### Change in volume per atom and distance to the site's neighbours across point defects in crystals that contain tellurium

The table covers 7 point defects in crystals that contain tellurium. Each row gives the change in volume per atom and distance to the site's neighbours as calculated with SevenNet-0 in SevenNet 0.13.0.

| crystal | crystal structure | defect | change in volume (%) | mean distance to neighbours (Å) |
|---|---|---|---|---|
| ZnTe | I-4m2 | 25% Cl, +1.2% biaxial strain in the (001) plane | -0.541 | 2.7820 |
| MgZn5Te6 | Cm | I-doped, cell of 24 atoms | 0.555 | 2.9141 |
| Zn3Te2Se | P3m1 | 5.56% Ga | 0.332 | 2.6793 |
| Li2GaPTe | P4/mmm | 25% Si | -0.751 | 2.3663 |
| BeCdTeSe | P3m1 | Br-doped, cell of 36 atoms | 0.728 | 2.8260 |
| ScTe | P6_3/mmc | 6.25% Y | 0.482 | 3.1218 |
| Ga2Te5 | I4/m | 12.5% Zn | -0.130 | 2.7070 |

There is a tendency for the distance to the site's neighbours to be larger where the change in volume per atom is larger. Zn3Te2Se with 5.56% Ga and ZnTe with 25% Cl go against this: the change in volume per atom of Zn3Te2Se with 5.56% Ga is larger (0.332 % against -0.541 %), yet its distance to the site's neighbours is smaller (2.6793 Å against 2.7820 Å). Of all entries, Br-doped BeCdTeSe has the largest change in volume per atom (0.728 %), while the change in volume per atom of Li2GaPTe with 25% Si is smallest (-0.751 %).